The table below holds 10 crystals of space group Pm. Its columns give the minimum direct gaps. The values come from calculations with optB88-vdW in SIESTA. The crystal structures were relaxed beforehand with PBE. Mean atomic mass needs no calculation of the crystal. The formula fixes it. Not every crystal in this list is known to be makeable. Calculations of this kind do not settle that. A few exist only on paper.

| crystal | mean atomic mass (u) | minimum direct gap (eV) |
|---|---|---|
| AlGa2BN4 | 29 | 2.9 |
| Ga2BAsN4 | 35 | 1.7 |
| MgHg3SeS3 | 100 | 0.2 |
| Si3Ge2SnN8 | 33 | 2.4 |
| Si3GeSnPbN8 | 42 | 1.2 |
| Si2GeSn3N8 | 43 | 1.1 |
| Ga2InBN4 | 40 | 1.3 |
| ScAl2InCd2O8 | 40 | 1.6 |
| Mg3CdGe4O8 | 38 | 1.4 |
| ScGa2BN4 | 31 | 2.3 |

AlGa2BN4 has the largest minimum direct gap here, 2.9 eV. MgHg3SeS3 has the smallest, 0.2 eV. A larger minimum direct gap usually means a lower mean atomic mass in this table. The link is a tendency, not an exact one. Si3Ge2SnN8 and ScGa2BN4 do not fit the tendency. Si3Ge2SnN8 has a larger minimum direct gap (2.4 eV, against 2.3 eV for ScGa2BN4). Its mean atomic mass is higher all the same (33 u, against 31 u).